For 8 crystals of space group Pm-3m, the volume per atom and density listed here were calculated with rMS-RPBEl, using VASP. Mean atomic masses are taken from the formula rather than from the calculations.

```
crystal	mean atomic mass (u)	volume per atom (Å³)	density (g/cm³)
Ba3ZnO	98.7	33.47	4.90
Sr3ZnO	68.8	28.89	3.96
Ca3SnO	51.0	23.55	3.60
Ca3SiO	32.9	21.72	2.51
CaPb3F8	67.8	17.23	6.54
CdHg3O4	97.3	14.56	11.09
NbCo2Ag	79.7	13.80	9.58
InNi3N	61.0	11.43	8.86
```

A larger volume per atom is, for the most part, accompanied by a lower density. An exception appears with Ba3ZnO and Ca3SiO. Although Ba3ZnO has the larger volume per atom (33.47 Å³ against 21.72 Å³), its density of 4.90 g/cm³ is higher than the 2.51 g/cm³ of Ca3SiO. Density is mean atomic mass over volume per atom, so Ba3ZnO, with heavier atoms on average (98.7 u against 32.9 u), is denser than Ca3SiO even though each of its atoms occupies more space. On average, the volume per atom is 24.44 Å³ for the 5 crystals that contain oxygen, against 14.15 Å³ for the rest.